We ran PET-OMat-S calculations in UPET 0.3.1 for 11 crystals that contain zinc, and the table shows the resulting bulk modulus, Poisson's ratio and minimum optical phonon frequency.

| crystal | structure | bulk modulus (GPa) | Poisson's ratio | min. optical phonon at Γ (cm⁻¹) |
|---|---|---|---|---|
| Mg2ZnHg2Te5 | Cm | 35.0 | 0.325 | 23.15 |
| NaZnGe | P4/nmm | 33.6 | 0.253 | 76.28 |
| ZnSiAsP | R3m | 67.8 | 0.331 | 77.70 |
| ZnCdSeS | P3m1 | 52.3 | 0.325 | 48.17 |
| ZnFeNiAu | Pmm2 | 141.8 | 0.369 | 79.86 |
| ZnIn3Pt2 | R3m | 88.3 | 0.420 | 41.93 |
| ZnCd5SeS5 | P31m | 53.1 | 0.343 | 44.68 |
| MnZn3Cd2O6 | P3m1 | 106.4 | 0.366 | 36.49 |
| ZnNiCuPt | Pmm2 | 164.1 | 0.355 | 95.25 |
| Zn4Ni | Im-3m | 68.7 | 0.277 | 28.20 |
| HgZnTe2 | R3m | 37.1 | 0.309 | 27.48 |

- Among the crystals in the table, ZnNiCuPt has the highest bulk modulus at 164.1 GPa, and NaZnGe has the lowest at 33.6 GPa.
- There is a general trend in the table for the bulk modulus to be higher where the Poisson's ratio is higher.
- One exception is ZnIn3Pt2. Its Poisson's ratio is higher than that of ZnNiCuPt (0.420 against 0.355), yet its bulk modulus is lower (88.3 GPa against 164.1 GPa).
- If you split the table, the 3 crystals that contain nickel come to a mean bulk modulus of 124.9 GPa, compared with 59.2 GPa for the rest.

The calculations do not tell us which of these crystals can be made, and a few of them have only been studied on paper.